## Table of maximum atomic spin moment and mean nearest-neighbour distance for films that contain cobalt

I ran LDA calculations in VASP for 16 films that contain cobalt, and the table gives their maximum atomic spin moment and mean nearest-neighbour distance.

```
crystal	crystal structure	film	max. spin moment of an atom (μB)	mean nearest-neighbour distance (Å)
CoRu3(10-10)	–	9 Å, Co at the surface	0.97	2.51
TiFeCoRe(110)	P4mm	6.2 Å	1.40	2.38
CoIr(11-20)	R-3m	6.5 Å	1.49	2.46
Co3Cu2(001)	Immm	18.2 Å	1.64	2.37
CoRh(100)	Pmmn	6.5 Å	1.66	2.42
CoAg(11-20)	WC type	6.6 Å	1.67	2.40
Fe2CoNi2Rh(100)	–	12 Å, Rh at the surface	1.72	2.40
CoPd(10-10)	P-3m1	9.1 Å	1.80	2.43
Co3Pd4(100)	C2/m	15.7 Å	1.91	2.49
TiFe2Co3(110)	–	12 Å, Ti at the surface	2.53	2.37
AlFe2Co3(110)	–	12 Å, Al at the surface	2.55	2.35
Li3CrAlCoO6(010)	–	8 Å, Cr at the surface	2.59	1.88
FeCoNi(010)	Imm2	8.7 Å	2.61	2.39
Fe2CoNi(110)	P4/mmm	3.4 Å	2.63	2.37
FeCo(110)	CsCl type	3.9 Å	2.65	2.30
Li3AlFeCoO6(010)	–	8 Å, Fe at the surface	3.17	1.89
```

The largest maximum atomic spin moment in the table belongs to Li3AlFeCoO6(010) (3.17 μB), the smallest to CoRu3(10-10) (0.97 μB). Where the mean nearest-neighbour distance is larger, the maximum atomic spin moment is mostly smaller. The tendency does not hold for Co3Pd4(100) and TiFeCoRe(110). With 2.49 Å against 2.38 Å, Co3Pd4(100) has the larger mean nearest-neighbour distance, but its maximum atomic spin moment, 1.91 μB, is larger than that of TiFeCoRe(110), 1.40 μB. The mean nearest-neighbour distance hardly differs between Co3Cu2(001) (2.37 Å) and AlFe2Co3(110) (2.35 Å), while the maximum atomic spin moment does: 1.64 μB against 2.55 μB.